**Crystals of space group Cmmm and their bulk modulus, transverse speed of sound and Poisson's ratio**

Below, 7 crystals of space group Cmmm are listed together with their bulk modulus, transverse speed of sound and Poisson's ratio. All values were computed in LAMMPS 22 Jul 2025 with MEAM.

```
crystal,bulk modulus (GPa),transverse speed of sound (km/s),Poisson's ratio
MnFe3,164.52,3.146,0.2973
MnFe2Ni9,182.66,3.141,0.3001
FeCoNi2,195.69,3.108,0.3149
Fe4Co3Ni,208.41,2.905,0.3506
MnFe2Co3,201.45,2.893,0.3467
Ni3Pd,186.85,2.830,0.3182
CoCu3,165.99,2.602,0.3395
```

Fe4Co3Ni and MnFe3 mark the two ends of the bulk modulus range, at 208.41 GPa and 164.52 GPa respectively. A higher Poisson's ratio is, for most entries, accompanied by a higher bulk modulus.

One exception concerns CoCu3 and FeCoNi2. The Poisson's ratio is higher for CoCu3 (0.3395) than for FeCoNi2 (0.3149), whereas the bulk modulus is lower for CoCu3 (165.99 GPa) than for FeCoNi2 (195.69 GPa). The mean bulk modulus is 193.40 GPa for the 4 crystals that contain nickel and 177.32 GPa for all other crystals in the table.